This entry covers 14 crystals that contain oxygen. Their band gaps come from vdW-DF2 calculations run in SIESTA. Each crystal structure had first been relaxed with r2SCAN, and these calculations build on that. The mean atomic mass in the table is not a calculated result. It follows directly from the formula.

```
crystal     structure  band gap (eV)  mean atomic mass (u)
Sr2TaBiO6      P4/mmm           0.00                    66
Ba2TaBiO6      P4/mmm           0.00                    76
Ru3WO8           Immm           0.00                    51
NaSbO3         P4/mbm           0.69                    39
NaSbO3           Cmcm           0.99                    39
NaSbO3           Pnma           1.45                    39
TiSiO4         I4_1md           1.55                    23
TaVO5          P2_1/m           1.56                    45
Mg3Zn4CdO8         Pm           1.71                    36
NaNb2AgO6          R3           2.15                    41
La2ScAlO6      P4/mmm           3.11                    45
K6Si2O7        P2_1/c           3.53                    27
Na3Y2ScO6        C2/m           4.39                    32
SiO2         P4_2/mnm           5.79                    20
```

Averaged over the 3 crystals that contain silicon, the band gap is 3.62 eV. For the rest it is 1.46 eV. The mean atomic mass mostly falls as the band gap rises. La2ScAlO6 and TiSiO4 go against this: La2ScAlO6 has a band gap of 3.11 eV and TiSiO4 one of 1.55 eV, but the mean atomic mass is 45 u for La2ScAlO6 and 23 u for TiSiO4, so that of La2ScAlO6 is higher.